This table contains 9 crystals of two elements and their effective electron mass and minimum direct gap, each calculated with mBJ in VASP 6.6.1. The calculations used structures previously relaxed with PBEsol.

| crystal | electron mass (mₑ) | minimum direct gap (eV) |
|---|---|---|
| ZnSe (zinc blende) | 0.19 | 2.9 |
| BP (wurtzite) | 0.36 | 3.6 |
| BeTe (zinc blende) | 0.39 | 4.2 |
| Ta2O5 (Pmmn) | 0.56 | 4.1 |
| ZnF2 (rutile) | 0.56 | 6.6 |
| Ta2O5 (Pbam) | 0.81 | 4.3 |
| HfO2 (P4_2/nmc) | 0.97 | 6.5 |
| ZrO2 (P4_2/nmc) | 0.98 | 5.1 |
| TiO2 (P3_221) | 1.30 | 4.4 |

The largest minimum direct gap in the table belongs to ZnF2, at 6.6 eV. The smallest minimum direct gap belongs to ZnSe, at 2.9 eV. The minimum direct gap is mostly larger where the effective electron mass is larger, though not in every case. The tendency does not hold for TiO2 and ZnF2. Although TiO2 has the larger effective electron mass, 1.30 mₑ compared with 0.56 mₑ, its minimum direct gap of 4.4 eV is smaller than the 6.6 eV of ZnF2.